### Computed formation energy, mean nearest-neighbour distance and density for crystals that contain tungsten

The table collects the calculated formation energy, mean nearest-neighbour distance and density of 12 crystals that contain tungsten, obtained with r2SCAN as implemented in the unnamed code. It should be kept in mind that the mean atomic mass follows from the formula and is not a calculated result.

```
crystal    structure  formation energy (eV/atom)  mean nearest-neighbour distance (Å)  mean atomic mass (u)  density (g/cm³)
Ta2IrW       Heusler                     -0.3473                               2.7709                   184             18.7
AlW7            Cmmm                      0.0022                               2.7198                   164             17.3
W5Mo4          P-3m1                     -0.0049                               2.7295                   145             15.2
HfW5N6         P-31m                     -0.4670                               2.1893                    98             15.9
TaWN2          P-6m2                     -0.7120                               2.2008                    98             15.6
Ta3W2N5         Amm2                     -0.8682                               2.2069                    98             15.5
WC              P3m1                      0.4659                               1.9983                    98             12.8
TiWSi2Ge2       F222                     -0.2207                               2.5297                    72              8.2
Ti2WSi2       P4/mbm                     -0.7064                               2.4665                    67              7.6
W3SnO8          Immm                     -1.8752                               1.9975                    67              9.6
Hf2VWO8         Cmmm                     -3.0313                               1.9748                    60              8.4
TiV2WO10      Pmn2_1                     -2.4936                               1.7354                    35              3.8
```

In most cases, the density is higher where the mean atomic mass is higher. The tendency does not hold for W5Mo4 and HfW5N6. With a mean atomic mass of 145 u, W5Mo4 exceeds HfW5N6 (98 u), but its density, 15.2 g/cm³, is lower than that of HfW5N6, 15.9 g/cm³. That W5Mo4 is less dense than HfW5N6 despite its heavier atoms follows from the volume per atom: 15.8 Å³ for W5Mo4, compared with 10.3 Å³ for HfW5N6. For the remaining crystals the mean density is 14.3 g/cm³, whereas for the 3 crystals that contain titanium it is 6.5 g/cm³.